# Screening of films that contain copper: ionisation energy, mean nearest-neighbour distance and electron affinity

Calculations with r2SCAN in the unnamed plane-wave code provided the ionisation energy, mean nearest-neighbour distance and electron affinity of 9 films that contain copper, which are presented in the following table.

```
crystal            crystal structure                     film  ionisation energy (eV)  mean nearest-neighbour distance (Å)  electron affinity (eV)
Sr2ZnCu2S2O2(100)             I4/mmm                    4.0 Å                     2.0                               2.2050                   1.645
SrCuAs(11-20)               P6_3/mmc                    8.4 Å                     3.5                               2.5799                   2.675
CaCu2S2(11-20)                 P-3m1                    7.7 Å                     4.0                               2.3693                   2.417
Sc2InCu3O6(11-20)                  –  10 Å, In at the surface                     4.4                               1.8699                   3.306
CuP2(110)                     P2_1/c                    3.5 Å                     5.0                               2.2262                   4.553
Ba2CuP2O8(001)                  C2/m                   19.8 Å                     5.5                               1.7354                   4.121
Nb2Cu3O8(001)                    P-1                   17.3 Å                     7.5                               1.8885                   6.760
CuWO4(010)                      P2/c                   16.6 Å                     7.7                               1.8481                   7.286
LiCu2F5(001)                    Cmcm                    4.9 Å                     7.8                               1.8699                   6.546
```

An inverse relation between mean nearest-neighbour distance and ionisation energy is apparent. Crystals whose mean nearest-neighbour distance is larger generally have a lower ionisation energy, though not in every case. LiCu2F5(001) and Ba2CuP2O8(001) go against this tendency. LiCu2F5(001) has the larger mean nearest-neighbour distance of the two (1.8699 Å against 1.7354 Å). Yet its ionisation energy is higher: 7.8 eV against 5.5 eV. With mean nearest-neighbour distance values of 1.8699 Å and 1.8481 Å, Sc2InCu3O6(11-20) and CuWO4(010) are almost indistinguishable in this respect, whereas their ionisation energy values, 4.4 eV and 7.7 eV, are clearly distinct. SrCuAs(11-20) shows the largest mean nearest-neighbour distance in the set, 2.5799 Å, while the smallest mean nearest-neighbour distance, 1.7354 Å, is found for Ba2CuP2O8(001).